# Crystals of the Cu3Au type compared by bulk modulus, density and lattice parameter a

The table below holds calculated values of bulk modulus, density and lattice parameter a for 6 crystals of the Cu3Au type. All of them come from optB88-vdW runs in CP2K 2026.2.

| crystal | bulk modulus (GPa) | density (g/cm³) | a (Å) |
|---|---|---|---|
| ScPt3 | 202 | 16.26 | 4.01 |
| ScPd3 | 154 | 9.42 | 4.00 |
| AlAg3 | 91 | 8.35 | 4.12 |
| NbZn3 | 121 | 7.79 | 3.95 |
| Al3Ag | 71 | 4.54 | 4.10 |
| Rb3Sr | 4 | 1.82 | 6.80 |

The density peaks at 16.26 g/cm³ for ScPt3 and bottoms out at 1.82 g/cm³ for Rb3Sr. A higher bulk modulus tends to go with a higher density. NbZn3 and AlAg3 go against this tendency: NbZn3 has the higher bulk modulus (121 GPa against 91 GPa), yet its density is lower (7.79 g/cm³ against 8.35 g/cm³).